The table lists the ionisation energy, electron affinity and band gap of 15 films that contain germanium. All values were calculated with LDA in PySCF 2.15.1. The geometries used here come from an earlier relaxation with PBEsol.

```json
[
  {"crystal": "GeSnO4(010)", "crystal structure": "Cmmm", "film": "6.6 Å", "ionisation energy (eV)": 8.21, "electron affinity (eV)": 7.04, "band gap (eV)": 1.17},
  {"crystal": "GeO2(101)", "crystal structure": "–", "film": "7 Å, O at the surface", "ionisation energy (eV)": 7.53, "electron affinity (eV)": 5.42, "band gap (eV)": 2.11},
  {"crystal": "Si2GeN4(010)", "crystal structure": "P2_1/m", "film": "4.4 Å", "ionisation energy (eV)": 6.30, "electron affinity (eV)": 5.67, "band gap (eV)": 0.63},
  {"crystal": "Ge3S2O4(101)", "crystal structure": "–", "film": "7 Å, S at the surface", "ionisation energy (eV)": 6.28, "electron affinity (eV)": 5.32, "band gap (eV)": 0.96},
  {"crystal": "Ge3Se2O4(101)", "crystal structure": "–", "film": "7 Å, Se at the surface", "ionisation energy (eV)": 5.39, "electron affinity (eV)": 4.79, "band gap (eV)": 0.60},
  {"crystal": "Ge2SeS(010)", "crystal structure": "Cm", "film": "3.8 Å", "ionisation energy (eV)": 5.31, "electron affinity (eV)": 4.37, "band gap (eV)": 0.94},
  {"crystal": "Ge2SnS3(11-20)", "crystal structure": "P3m1", "film": "5.8 Å", "ionisation energy (eV)": 4.90, "electron affinity (eV)": 4.37, "band gap (eV)": 0.53},
  {"crystal": "Ge2SnPb(100)", "crystal structure": "Pmn2_1", "film": "4.4 Å", "ionisation energy (eV)": 4.87, "electron affinity (eV)": 4.53, "band gap (eV)": 0.34},
  {"crystal": "SiGe2Pb(11-20)", "crystal structure": "R3m", "film": "4.2 Å", "ionisation energy (eV)": 4.85, "electron affinity (eV)": 4.46, "band gap (eV)": 0.38},
  {"crystal": "Ge2Sn3C(11-20)", "crystal structure": "P3m1", "film": "4.1 Å", "ionisation energy (eV)": 4.84, "electron affinity (eV)": 4.48, "band gap (eV)": 0.35},
  {"crystal": "GePbSeS(100)", "crystal structure": "Pmn2_1", "film": "10.2 Å", "ionisation energy (eV)": 4.81, "electron affinity (eV)": 4.32, "band gap (eV)": 0.49},
  {"crystal": "Ge2SnTe2Se(010)", "crystal structure": "Cm", "film": "6.3 Å", "ionisation energy (eV)": 4.80, "electron affinity (eV)": 4.49, "band gap (eV)": 0.31},
  {"crystal": "GeSn4Te2S3(010)", "crystal structure": "R3m", "film": "8.3 Å", "ionisation energy (eV)": 4.80, "electron affinity (eV)": 4.06, "band gap (eV)": 0.73},
  {"crystal": "Si2GeSn(11-20)", "crystal structure": "R3m", "film": "6.1 Å, H-capped", "ionisation energy (eV)": 4.72, "electron affinity (eV)": 3.30, "band gap (eV)": 1.42},
  {"crystal": "Ge2Sb2Te5(010)", "crystal structure": "Cm", "film": "6.0 Å", "ionisation energy (eV)": 4.60, "electron affinity (eV)": 4.12, "band gap (eV)": 0.48}
]
```

The ionisation energy and the electron affinity tend to rise together. Some crystals do not follow this. Compare Ge2SeS(010) with Ge2SnTe2Se(010). The ionisation energy of Ge2SeS(010) is higher, at 5.31 eV versus 4.80 eV. Its electron affinity, at 4.37 eV versus 4.49 eV, is smaller all the same. Split the table into the 4 crystals that contain oxygen and the rest. The mean electron affinity is 5.64 eV for the first group and 4.38 eV for the second.